# Crystals of space group P6/mmm and their elastic constant C13, minimum optical phonon frequency and shear modulus

Here we collect 8 crystals of space group P6/mmm. For each one the table gives the elastic constant C13, minimum optical phonon frequency and shear modulus, calculated with PET-MAD-S 1.6 using UPET.

```
crystal  C13 (GPa)  min. optical phonon at Γ (cm⁻¹)  shear modulus (GPa)
MoB2        153.15                              313               142.37
HfB2         92.79                              425               208.11
Ti4Al3       57.99                              155                83.28
WS3          34.65                             -118                39.68
WO3          24.93                             -264               111.93
LiGa2        24.84                               79                27.07
WSe3         24.31                              -76                25.22
SrGa2        24.26                               92                34.73
```

On the whole, a higher elastic constant C13 goes with a higher shear modulus in this table. Expect some exceptions. An example that breaks the pattern: MoB2 (elastic constant C13 153.15 GPa, shear modulus 142.37 GPa) and HfB2 (elastic constant C13 92.79 GPa, shear modulus 208.11 GPa). Although the elastic constant C13 of MoB2 is higher, its shear modulus is lower. Negative values in this phonon table are the usual way of writing imaginary frequencies. If you see one, the structure is not stable as it stands.